Listed below are 16 crystals that contain oxygen together with their band gap, mean nearest-neighbour distance and density, as obtained from calculations with PBE+D3(BJ) in CP2K. The mean atomic mass in the table is not a calculated result but follows directly from the chemical formula.

```
crystal       structure  mean atomic mass (u)  band gap (eV)  mean nearest-neighbour distance (Å)  density (g/cm³)
Ca3PbO            Pm-3m                    69           0.00                                 2.62              5.0
BaO              P4/nmm                    77           3.00                                 2.61              5.9
KNaO       half-Heusler                    26           1.82                                 2.61              2.4
HgBiO2             C2/m                   110           0.97                                 2.24              9.3
La2CuO4          I4/mmm                    58           0.00                                 2.22              6.6
Te3O4              Pmmm                    64           0.23                                 2.13              4.7
Zn2Sn3O8           C2/m                    47           1.17                                 2.05              6.1
Zn3SO2             Imm2                    43           0.52                                 2.05              5.0
AlAgO2             R-3m                    42           1.43                                 1.97              6.2
SiTeO4             Cmmm                    37           0.44                                 1.88              5.4
Al2O3              Cmcm                    20           4.41                                 1.87              4.1
Ge2N2O             Imm2                    38           2.57                                 1.81              4.6
Si2GeSnO8            P1                    31           3.21                                 1.70              3.2
SiO2                 C2                    20           5.71                                 1.62              2.0
SiO2             P6_422                    20           6.26                                 1.62              2.4
LiBO2              P3m1                    12           4.00                                 1.52              2.8
```

The largest mean nearest-neighbour distance in the table belongs to Ca3PbO (2.62 Å), whereas the smallest mean nearest-neighbour distance is found for LiBO2 (1.52 Å). Ordering the crystals by mean atomic mass shows that the mean nearest-neighbour distance mostly follows. Those with a higher mean atomic mass usually have a larger mean nearest-neighbour distance. A counterexample is provided by Zn2Sn3O8 and KNaO. The former has the higher mean atomic mass, 47 u as opposed to 26 u, but the smaller mean nearest-neighbour distance, 2.05 Å as opposed to 2.61 Å.

As is usual for PBE+D3(BJ), the calculated band gaps are expected to be smaller than measured ones.